# Fermi velocity, maximum atomic spin moment, volume per atom and density of states near the Fermi level of crystals of space group F-43m

Calculations with r2SCAN in VASP give the Fermi velocity, maximum atomic spin moment, volume per atom and density of states near the Fermi level of the 9 crystals of space group F-43m listed here.

```
crystal,mean Fermi velocity (×10⁵ m/s),max. spin moment of an atom (μB),volume per atom (Å³),DOS within 0.2 eV of the Fermi level (states/eV per atom)
CoNi2Pd,3.5,2.156,12.1,0.826
MnNiRhSi,4.0,3.798,12.4,0.695
Ni2CuAg,2.3,0.503,12.5,1.028
Fe2PtSi,5.9,3.028,12.7,0.360
MnCoRhGe,6.6,3.592,12.8,0.269
MnNiRhGe,3.8,3.854,13.1,0.739
MnNiRhSn,4.2,3.974,14.7,0.710
Fe2PtSn,5.8,3.103,15.0,0.403
MnNiRhPb,3.9,4.032,15.5,0.760
```

As a rule, the crystals with the larger maximum atomic spin moment are also those whose volume per atom is larger. The trend does not hold everywhere. Compared with Fe2PtSi, MnNiRhSi has a larger maximum atomic spin moment (3.798 μB against 3.028 μB), but its volume per atom is smaller (12.4 Å³ against 12.7 Å³). Likewise, the volume per atom of MnNiRhGe is smaller than that of Fe2PtSn (13.1 Å³ and 15.0 Å³), even though MnNiRhGe has a larger maximum atomic spin moment (3.854 μB and 3.103 μB). Of the crystals listed, 5 contain manganese. Their mean maximum atomic spin moment is 3.850 μB, while that of the others is 2.198 μB. Along MnNiRhSi 3.798 μB, MnNiRhGe 3.854 μB, MnNiRhSn 3.974 μB, MnNiRhPb 4.032 μB, one element changes down a single group, and each step brings a larger value of the maximum atomic spin moment.